Computed densities of states near the Fermi level for crystals that contain zirconium

Here are the calculated densities of states near the Fermi level of 9 crystals that contain zirconium. Method: PW91, run in GPAW 26.7.0. Geometries were taken from an earlier relaxation with PBEsol. Unlike the other columns, the mean atomic mass follows directly from the formula.

```
crystal              DOS within 0.2 eV of the Fermi level (states/eV per atom)  mean atomic mass (u)
ZrTiSi4 (Amm2)                                                           0.230                 41.91
Zr3Hf (P6_3/mmc)                                                         0.926                113.04
ZrTiSi2 (Pmc2_1)                                                         0.293                 48.82
Zr2HfTaSi4 (Pmm2)                                                        0.474                 81.78
Ca3Zr3Sn2C2 (P-4m2)                                                      0.511                 65.53
ZrPdSiGe (Pm)                                                            0.517                 74.59
ZrIr3Si3Ge (Pm)                                                          0.317                103.10
ZrTiN2 (P-6m2)                                                           0.276                 41.78
ZrPd3Si3Ge (Pm)                                                          0.383                 70.92
```

Crystals with a higher density of states near the Fermi level mostly have a higher mean atomic mass as well. Not all crystals follow this. Ca3Zr3Sn2C2 has a higher density of states near the Fermi level than ZrIr3Si3Ge, 0.511 states/eV per atom against 0.317 states/eV per atom. Its mean atomic mass, 65.53 u, is still lower than the 103.10 u of ZrIr3Si3Ge. Crystals that contain titanium (3 of them) average 0.266 states/eV per atom in density of states near the Fermi level, the rest 0.521 states/eV per atom.